Density of states near the Fermi level, density and volume per atom for a set of crystals that contain platinum

The density of states near the Fermi level, density and volume per atom given here for 12 crystals that contain platinum are calculated values, obtained with r2SCAN in VASP 6.6.1.

```
crystal             DOS within 0.2 eV of the Fermi level (states/eV per atom)  density (g/cm³)  volume per atom (Å³)
Pt4SiGe (P4/mmm)                                                          0.3            15.17                  16.1
AlPt (CsCl type)                                                          0.3            12.80                  14.4
TiPt3 (Cu3Au type)                                                        0.3            17.41                  15.1
Al4CoCuPt2 (Cmmm)                                                         0.4             9.69                  13.3
ScInPt2 (Heusler)                                                         0.4            12.96                  17.6
MnFeNi4Pt2 (Pmmm)                                                         0.4            12.29                  12.4
La2Hg3Pt3 (Amm2)                                                          0.5            13.17                  23.1
Ni3PtSiGe (P3m1)                                                          0.5            10.87                  12.0
NbPt6Mo (P-6m2)                                                           0.5            18.23                  15.5
LiPt (P2_13)                                                              0.6            12.66                  13.2
TiTaZnPt (P4mm)                                                           0.9            12.76                  15.9
Ni3Pd2PtRu2 (Pmm2)                                                        1.5            12.52                  13.0
```

The volume per atom ranges from 12.0 Å³ for Ni3PtSiGe to 23.1 Å³ for La2Hg3Pt3. In most cases, the density is higher where the volume per atom is larger.

One departure is seen for ScInPt2, whose volume per atom of 17.6 Å³ is larger than the 15.1 Å³ of TiPt3, while its density of 12.96 g/cm³ is lower than the 17.41 g/cm³ of TiPt3. Density is defined here as mean atomic mass over volume per atom. A factor of 1.6605 converts the ratio from u per Å³ to g/cm³. A mean volume per atom of 12.5 Å³ is found for the 3 crystals that contain nickel. The others average 16.0 Å³.